Crystals that contain oxygen: maximum atomic spin moment and density of states near the Fermi level

The maximum atomic spin moment and density of states near the Fermi level shown here for 8 crystals that contain oxygen were not measured but calculated, with LAK as implemented in VASP. These calculations were performed on structures relaxed in advance with PBE. The mean atomic mass required no calculation of the crystal and was obtained from the formula alone.

\begin{tabular}{lrrrr}
\hline
crystal & structure & max. spin moment of an atom (μB) & DOS within 0.2 eV of the Fermi level (states/eV per atom) & mean atomic mass (u) \\
\hline
ZrRuPb2O6 & R3m & 1.511 & 0.249 & 70 \\
Ba2LaIrO6 & Fm-3m & 1.262 & 0.359 & 70 \\
BaRu2PbO6 & Imm2 & 1.420 & 0.287 & 64 \\
CaTaFePbO6 & F-43m & 2.007 & 0.604 & 58 \\
BaSrMgReO6 & F-43m & 0.954 & 0.361 & 53 \\
Y2AlRuO6 & Fm-3m & 0.767 & 0.274 & 40 \\
YTiO3 & R-3c & 0.840 & 0.152 & 37 \\
TiNbO4 & I-4m2 & 0.499 & 0.394 & 34 \\
\hline
\end{tabular}

Among these crystals, YTiO3 had the lowest density of states near the Fermi level (0.152 states/eV per atom) and CaTaFePbO6 the highest (0.604 states/eV per atom). For these crystals, the density of states near the Fermi level was not a useful guide to the maximum atomic spin moment, as the two showed no clear relation.